For 10 crystals that contain thallium, the density and mean nearest-neighbour distance were calculated with PET-OMat-S using UPET 0.3.1. The results are given in the table below. The values of mean atomic mass were taken from the formulas and were not part of the computed results.

```
crystal	structure	density (g/cm³)	mean nearest-neighbour distance (Å)	mean atomic mass (u)
BaTl2	P6/mmm	8.41	3.37	182
TlS	I4/mcm	7.08	2.81	118
Tl3PBr6	Fm-3m	5.16	2.91	112
InTlS2	R-3m	6.40	2.82	96
InTlS2	I222	5.89	2.74	96
Tl3SbCl6	Fm-3m	4.34	2.96	95
Li2InTl	F-43m	6.26	3.06	83
ZrTlCuS3	Cmcm	5.71	2.51	76
Al2GaTlBAs5	R3m	5.12	2.40	71
TlMo2BiO6	Pmm2	8.34	2.15	70
```

Of the crystals in the table, BaTl2 had the largest mean nearest-neighbour distance (3.37 Å) and TlMo2BiO6 the smallest mean nearest-neighbour distance (2.15 Å). The mean nearest-neighbour distance tended to be larger where the mean atomic mass was higher, with some exceptions. Compared with Li2InTl, TlS had a higher mean atomic mass (118 u against 83 u) but a smaller mean nearest-neighbour distance (2.81 Å against 3.06 Å), contrary to the trend.